Volume per atom and density of crystals that contain platinum

For 6 crystals that contain platinum, volume per atom and density were calculated with PBEsol, using VASP. The results are collected below. Mean atomic masses are taken from the formulas, not from the calculations.

```json
[
  {"crystal": "Al4PtRh2Ru (P4mm)", "mean atomic mass (u)": 76.24, "volume per atom (Å³)": 13.4, "density (g/cm³)": 9.45},
  {"crystal": "Mn2Co3Pt (Cmmm)", "mean atomic mass (u)": 80.29, "volume per atom (Å³)": 11.8, "density (g/cm³)": 11.34},
  {"crystal": "PdPt7Si7Ge (P1)", "mean atomic mass (u)": 108.83, "volume per atom (Å³)": 15.0, "density (g/cm³)": 12.04},
  {"crystal": "CoNi8Pt3 (Pmmm)", "mean atomic mass (u)": 92.81, "volume per atom (Å³)": 11.7, "density (g/cm³)": 13.21},
  {"crystal": "PtPb2 (P31m)", "mean atomic mass (u)": 203.16, "volume per atom (Å³)": 25.0, "density (g/cm³)": 13.51},
  {"crystal": "AgPtRu2 (P3m1)", "mean atomic mass (u)": 126.27, "volume per atom (Å³)": 14.5, "density (g/cm³)": 14.45}
]
```

The volume per atom ranges from 11.7 Å³ for CoNi8Pt3 to 25.0 Å³ for PtPb2. Crystals with larger volumes per atom mostly have higher mean atomic masses as well. Compare Al4PtRh2Ru and CoNi8Pt3. With 13.4 Å³, the volume per atom of Al4PtRh2Ru is larger than the 11.7 Å³ of CoNi8Pt3, yet its mean atomic mass, 76.24 u, is lower than 92.81 u.